## Results for crystals of two elements: transverse speed of sound, formation energy and basal-plane thermal expansion coefficient at 300 K

Below are the transverse speed of sound, formation energy and basal-plane thermal expansion coefficient at 300 K of 6 crystals of two elements, all calculated with r2SCAN using VASP.

| crystal | structure | transverse speed of sound (km/s) | formation energy (eV/atom) | basal-plane thermal expansion coefficient at 300 K (×10⁻⁶/K) |
|---|---|---|---|---|
| TaPd | P4/mmm | 2.298 | −0.28 | 8.8 |
| ZrO2 | P4_2/nmc | 3.517 | −3.78 | 8.6 |
| MoP | NiAs type | 4.655 | −0.64 | 8.3 |
| Al2O3 | R-3c | 6.493 | −3.37 | 5.0 |
| SiC | P6_3mc | 7.961 | −0.36 | 2.3 |
| SiC | wurtzite | 7.927 | −0.36 | 2.2 |

The basal-plane thermal expansion coefficient at 300 K and the transverse speed of sound tend to move in opposite directions in this set. An exception to this is SiC (P6_3mc). Its basal-plane thermal expansion coefficient at 300 K (2.3 ×10⁻⁶/K) is larger than that of SiC (wurtzite) (2.2 ×10⁻⁶/K), yet its transverse speed of sound (7.961 km/s) is higher than the 7.927 km/s of SiC (wurtzite). In this set, SiC (P6_3mc) has the highest transverse speed of sound and TaPd the lowest transverse speed of sound, with values of 7.961 km/s and 2.298 km/s.